## Calculated minimum optical phonon frequency, formation energy and maximum zone-centre phonon frequency without LO shift of crystals of four elements

The table below gives the minimum optical phonon frequency, formation energy and maximum zone-centre phonon frequency without LO shift of 7 crystals of four elements, calculated with SevenNet-l3i5+D3(BJ) in SevenNet.

```json
[
  {"crystal": "SrCaZr2O6", "structure": "P4/mmm", "min. optical phonon at Γ (cm⁻¹)": -201, "formation energy (eV/atom)": -3.199, "max. phonon at Γ, no LO shift (cm⁻¹)": 838.45},
  {"crystal": "Sr2ScNbO6", "structure": "P4/mmm", "min. optical phonon at Γ (cm⁻¹)": -159, "formation energy (eV/atom)": -3.104, "max. phonon at Γ, no LO shift (cm⁻¹)": 777.40},
  {"crystal": "Ga4SbAs4P", "structure": "Cm", "min. optical phonon at Γ (cm⁻¹)": -27, "formation energy (eV/atom)": -0.174, "max. phonon at Γ, no LO shift (cm⁻¹)": 354.68},
  {"crystal": "InCu2BSe4", "structure": "I-4", "min. optical phonon at Γ (cm⁻¹)": 50, "formation energy (eV/atom)": -0.233, "max. phonon at Γ, no LO shift (cm⁻¹)": 554.59},
  {"crystal": "Ba2ZrHfO6", "structure": "P4/mmm", "min. optical phonon at Γ (cm⁻¹)": 80, "formation energy (eV/atom)": -3.399, "max. phonon at Γ, no LO shift (cm⁻¹)": 714.49},
  {"crystal": "MgHfTiO5", "structure": "C2/m", "min. optical phonon at Γ (cm⁻¹)": 84, "formation energy (eV/atom)": -3.185, "max. phonon at Γ, no LO shift (cm⁻¹)": 751.94},
  {"crystal": "ZrHf3N4Cl4", "structure": "Cm", "min. optical phonon at Γ (cm⁻¹)": 89, "formation energy (eV/atom)": -1.991, "max. phonon at Γ, no LO shift (cm⁻¹)": 668.22}
]
```

The formation energy is highest for Ga4SbAs4P and lowest for Ba2ZrHfO6, at -0.174 eV/atom and -3.399 eV/atom. There is a general tendency for the maximum zone-centre phonon frequency without LO shift to be lower where the formation energy is higher. An exception can be seen in Sr2ScNbO6, whose formation energy (-3.104 eV/atom) is higher than that of Ba2ZrHfO6 (-3.399 eV/atom), while its maximum zone-centre phonon frequency without LO shift (777.40 cm⁻¹) is higher than that of Ba2ZrHfO6 (714.49 cm⁻¹). Averaged over the 4 crystals that contain oxygen, the formation energy is -3.222 eV/atom. For the remaining crystals it is -0.799 eV/atom. The negative numbers among the phonon frequencies are the usual way of reporting imaginary frequencies. Where one appears, the structure cannot be considered stable in this form.